Table of in-plane Young's modulus and mean nearest-neighbour distance for sheets that contain molybdenum

The in-plane Young's modulus and mean nearest-neighbour distance given below were computed for 7 sheets that contain molybdenum at the PET-MAD-S 1.6 level, with UPET used for all runs.

| crystal | in-plane Young's modulus (N/m) | mean nearest-neighbour distance (Å) |
|---|---|---|
| NbMoTe4 | 53 | 2.765 |
| MoTe2 | 86 | 2.729 |
| WMoS4 | 107 | 2.408 |
| Mo2SeS3 | 118 | 2.431 |
| MoS2 | 127 | 2.409 |
| MoO2 | 235 | 2.027 |
| MoSe2 | 98 | 2.532 |

A higher in-plane Young's modulus mostly goes together with a smaller mean nearest-neighbour distance in this table. Exceptions exist, such as Mo2SeS3 compared with WMoS4. The in-plane Young's modulus of Mo2SeS3 (118 N/m) is higher than that of WMoS4 (107 N/m), but its mean nearest-neighbour distance (2.431 Å) is larger than 2.408 Å. In terms of in-plane Young's modulus, MoO2 comes out on top with 235 N/m, and NbMoTe4 at the bottom with 53 N/m.